## Table of effective electron mass, band gap and volume per atom for crystals that contain lithium

This table lists the effective electron mass, band gap and volume per atom of 8 crystals that contain lithium, which I calculated with LDA in VASP. The mean atomic mass is not a result of the calculations. It follows directly from each formula.

| crystal | structure | electron mass (mₑ) | mean atomic mass (u) | band gap (eV) | volume per atom (Å³) |
|---|---|---|---|---|---|
| Li2SiO3 | Cmc2_1 | 0.57 | 14.99 | 5.38 | 9.41 |
| Li2TaNbO6 | C2/m | 1.39 | 38.37 | 3.63 | 11.41 |
| LiHf2BiO6 | R3 | 0.61 | 66.89 | 2.98 | 12.44 |
| LiHfTiBiO6 | R3 | 0.81 | 53.83 | 2.58 | 11.76 |
| Li2HfMoO6 | R-3 | 0.65 | 38.43 | 2.16 | 10.32 |
| LiAlSe2 | R-3m | 0.41 | 47.97 | 1.42 | 17.90 |
| LiAgCl2 | I4_1/amd | 0.37 | 46.43 | 1.38 | 17.74 |
| Na5LiS6 | Amm2 | 0.33 | 26.19 | 0.55 | 19.91 |

Most crystals with a larger band gap come out with a smaller volume per atom. This does not hold for LiHf2BiO6 and Li2HfMoO6: LiHf2BiO6 has the larger band gap of the two, 2.98 eV against 2.16 eV, and still the larger volume per atom, 12.44 Å³ against 10.32 Å³. The band gap ranges from 0.55 eV for Na5LiS6 up to 5.38 eV for Li2SiO3. With LDA, calculated volumes are usually a bit too small, so the densities come out a bit too high. Whether each of these crystals can be made is not something these calculations can tell. A few exist only on paper.